# Mean nearest-neighbour distance and density: results for crystals that contain carbon

This table covers 13 crystals that contain carbon. Listed are mean nearest-neighbour distance and density, calculated at the PET-OMAD-S+D3(BJ) level with UPET 0.3.1. Mean atomic mass is taken from the formula and is not an output of the calculations.

```
crystal            mean nearest-neighbour distance (Å)  density (g/cm³)  mean atomic mass (u)
Si4SnC5 (R3m)                                   1.8943            4.317                    29
Si2PbC3 (P3m1)                                  1.9210            6.647                    50
H3C4N (P-1)                                     1.1653            1.392                     8
Si3C3N8 (P-6)                                   1.5326            3.415                    17
ZrSiC2 (P6_3mc)                                 1.9600            4.598                    36
Na2CO3 (P6_3/mmc)                               1.6757            2.474                    18
SnC3 (P-4m2)                                    1.7806            6.438                    39
SiSnC2 (P3m1)                                   1.9640            5.527                    43
HfSiC2 (P3m1)                                   1.9620            7.502                    58
Si7GeC8 (P3m1)                                  1.8815            3.662                    23
Si2SnC3 (P3m1)                                  1.9094            4.901                    35
MgC2 (C2/c)                                     1.5848            2.310                    16
CO2 (Ima2)                                      1.3831            2.660                    15
```

SiSnC2 has the largest mean nearest-neighbour distance, 1.9640 Å, and H3C4N the smallest, 1.1653 Å. The table shows a tendency for mean atomic mass to be higher where mean nearest-neighbour distance is larger.

An exception: Si4SnC5 has a mean nearest-neighbour distance of 1.8943 Å against 1.7806 Å for SnC3, so the larger value, but a mean atomic mass of 29 u against 39 u, which is lower. A similar mean nearest-neighbour distance does not mean a similar mean atomic mass: ZrSiC2 and HfSiC2 have 1.9600 Å and 1.9620 Å, but 36 u and 58 u.